The table below lists the basal-plane phonon-limited resistivities at 300 K of 14 crystals of space group P4/mmm, calculated with PBEsol in the unnamed plane-wave code. The mean atomic mass is derived from the formula alone and does not come from the calculations.

| crystal | mean atomic mass (u) | basal-plane phonon-limited resistivity at 300 K (μΩ cm) |
|---|---|---|
| TiAl | 37 | 16.65 |
| Al3CuRu2 | 58 | 7.28 |
| HfVB2 | 63 | 9.05 |
| InNiCu2 | 75 | 6.96 |
| NbMoGe4 | 80 | 16.98 |
| TiRu2Ge | 81 | 20.12 |
| Ta3Al5 | 85 | 38.65 |
| Al2PtRu | 88 | 2.95 |
| TaCo2Ru | 100 | 17.84 |
| In2Ag | 113 | 9.73 |
| NbW | 138 | 5.72 |
| Pt3Ru | 172 | 8.49 |
| Pt3Rh | 172 | 9.38 |
| AgPt5 | 181 | 12.22 |

Of the crystals in the table, Ta3Al5 has the highest basal-plane phonon-limited resistivity at 300 K (38.65 μΩ cm) and Al2PtRu the lowest (2.95 μΩ cm). The table does not suggest any clear connection between the mean atomic mass and the basal-plane phonon-limited resistivity at 300 K.